Using VASP 6.6.1 and the PBEsol method, we computed the band gaps for 10 crystals of space group P2_1/c, and the table gathers them in one place. These calculations start from structures that had already been relaxed, using PBE rather than the method applied here. The mean atomic mass was not computed in the calculations but derived from the formula.

| crystal | mean atomic mass (u) | band gap (eV) |
|---|---|---|
| SiGeO4 | 27.5 | 2.539 |
| VO2 | 27.6 | 0.000 |
| TiSe2O6 | 33.5 | 2.443 |
| TiRuO4 | 35.5 | 0.000 |
| GeSnO4 | 42.6 | 0.698 |
| Y2ZrZnO6 | 43.0 | 2.756 |
| TiTaO4 | 48.8 | 0.000 |
| ZrHfO4 | 55.6 | 3.609 |
| TaNO | 70.3 | 1.856 |
| SrPSe3 | 71.1 | 2.072 |

Knowing the band gap of a crystal here tells us little about its mean atomic mass.